## Crystals that contain barium and their calculated volume per atom and density

We take 8 crystals that contain barium and compare their volume per atom and density, calculated with PET-OMat-S using UPET 0.3.1. The mean atomic mass is not a calculated result. It follows directly from the formula.

| crystal | structure | volume per atom (Å³) | density (g/cm³) | mean atomic mass (u) |
|---|---|---|---|---|
| BaSrTi2O6 | I4mm | 12.9 | 5.351 | 42 |
| Ba2Zr2Ti3O12 | R-3 | 13.2 | 5.237 | 42 |
| BaCaNb2O6 | P4/mmm | 13.8 | 5.533 | 46 |
| Ba2LuNbO6 | Fm-3m | 15.1 | 7.008 | 64 |
| BaNi2P2 | I4/mmm | 18.6 | 5.652 | 63 |
| BaTeCNCl | P2_1/m | 28.2 | 3.841 | 65 |
| Ba2Mn2Sb2O | P6_3/mmc | 29.1 | 5.246 | 92 |
| Ba2Sr2TeSe3 | P4mm | 36.4 | 4.649 | 102 |

Ba2Sr2TeSe3 has the largest volume per atom in the table, 36.4 Å³, while BaSrTi2O6 has the smallest, 12.9 Å³. Crystals with a larger volume per atom tend to have a higher mean atomic mass as well, though not in every case. BaNi2P2 breaks this: its volume per atom is larger than that of Ba2LuNbO6, 18.6 Å³ against 15.1 Å³, yet its mean atomic mass is lower, 63 u against 64 u. The 5 crystals that contain oxygen have a mean volume per atom of 16.8 Å³. For the others it is 27.7 Å³.